# Minimum direct gap and electron affinity of sheets that contain aluminium

For 11 sheets that contain aluminium, the minimum direct gap and electron affinity given here were computed with LDA, using CP2K 2026.2.

| crystal | form | minimum direct gap (eV) | electron affinity (eV) |
|---|---|---|---|
| AlSe | 3 layers | 2.223 | 3.66 |
| Al2TeSe | 2 layers | 1.848 | 3.99 |
| AlTe | single layer | 1.927 | 3.42 |
| AlS | single layer | 3.029 | 3.64 |
| AlClO | single layer | 6.436 | 1.78 |
| MgAl2H8 | 3 layers | 4.461 | 3.31 |
| AlBSb2 | single layer | 1.023 | 4.10 |
| AlBAs2 | single layer | 1.537 | 3.64 |
| AlBP2 | single layer | 1.722 | 3.84 |
| AlBN2 | single layer | 4.087 | 1.54 |
| AlP | single layer | 2.577 | 3.23 |

At 4.10 eV, the electron affinity of AlBSb2 is the largest listed, whereas that of AlBN2, at 1.54 eV, is the smallest. On the whole, the electron affinity runs against the minimum direct gap. Where the minimum direct gap is larger, the electron affinity is usually smaller. Not every pair follows it, however. For Al2TeSe the minimum direct gap is 1.848 eV and for AlBAs2 it is 1.537 eV, so Al2TeSe has the larger minimum direct gap, but its electron affinity of 3.99 eV is larger than the 3.64 eV found for AlBAs2.